## Calculated density and maximum zone-centre phonon frequency without LO shift for crystals of space group Pmm2 that contain sulfur

I ran PET-OMAD-S calculations in UPET 0.3.1 for 14 crystals of space group Pmm2 that contain sulfur, and the table collects the resulting density and maximum zone-centre phonon frequency without LO shift.

| crystal | density (g/cm³) | max. phonon at Γ, no LO shift (cm⁻¹) |
|---|---|---|
| Pb2SeS | 8.042 | 89.69 |
| CdPbTeS | 7.453 | 119.70 |
| GePbTeS | 6.839 | 142.55 |
| Pb4Te2SeS | 8.195 | 164.63 |
| HgPbTeS | 8.012 | 239.09 |
| Cd8Te6SeS | 5.741 | 258.89 |
| KInTeS | 3.625 | 272.77 |
| ScAgTeS | 5.843 | 310.46 |
| KScTeS | 2.833 | 314.53 |
| ZnPbSeS | 6.362 | 320.46 |
| KAlTeS | 2.977 | 407.15 |
| LiScTeS | 4.046 | 408.79 |
| Sr2VInS6 | 3.710 | 453.28 |
| Na2Mg2CS | 1.869 | 620.09 |

As a rule of thumb, the density and the maximum zone-centre phonon frequency without LO shift pull in opposite directions here: where the density is higher, the maximum zone-centre phonon frequency without LO shift tends to be lower. The rule does not hold for ZnPbSeS compared with KInTeS. Its density is higher (6.362 g/cm³ versus 3.625 g/cm³), but its maximum zone-centre phonon frequency without LO shift is higher (320.46 cm⁻¹ versus 272.77 cm⁻¹). The 6 crystals that contain lead average 7.484 g/cm³ in density. The remaining ones average 3.830 g/cm³. Pb4Te2SeS has the highest density here (8.195 g/cm³), while Na2Mg2CS sits at the other end with 1.869 g/cm³.